# Density of states near the Fermi level and maximum atomic spin moment of point defects in crystals that contain manganese

Each row is one of 6 point defects in crystals that contain manganese. The columns give the density of states near the Fermi level and maximum atomic spin moment. These were calculated in FLEUR with PW91. Before these calculations, the structures were relaxed with PBEsol.

```
crystal     crystal structure                                             defect  DOS within 0.4 eV of the Fermi level (states/eV per atom)  max. spin moment of an atom (μB)
MnCoNi3Pt3               P4mm                                           16.7% Fe                                                      1.069                             3.372
MnFeNi5Pt              P4/mmm                                             20% Li                                                      0.750                             3.315
MnGa                   P4/mmm  12.5% Mo, +1.5% biaxial strain in the (001) plane                                                      0.573                             2.619
MnCo6Pt                P4/mmm                                           4.17% Zn                                                      1.438                             2.217
MnAlIn                   Fmmm                                             25% Ge                                                      0.628                             1.860
NbMnSi                  P-62m                                           16.7% Ga                                                      0.759                             0.577
```

There is no clear link between the density of states near the Fermi level and the maximum atomic spin moment here. For MnFeNi5Pt with 20% Li, the density of states near the Fermi level is 0.750 states/eV per atom and the maximum atomic spin moment is 3.315 μB. For NbMnSi with 16.7% Ga, they are 0.759 states/eV per atom and 0.577 μB. So the density of states near the Fermi level matches closely, but the maximum atomic spin moment clearly differs.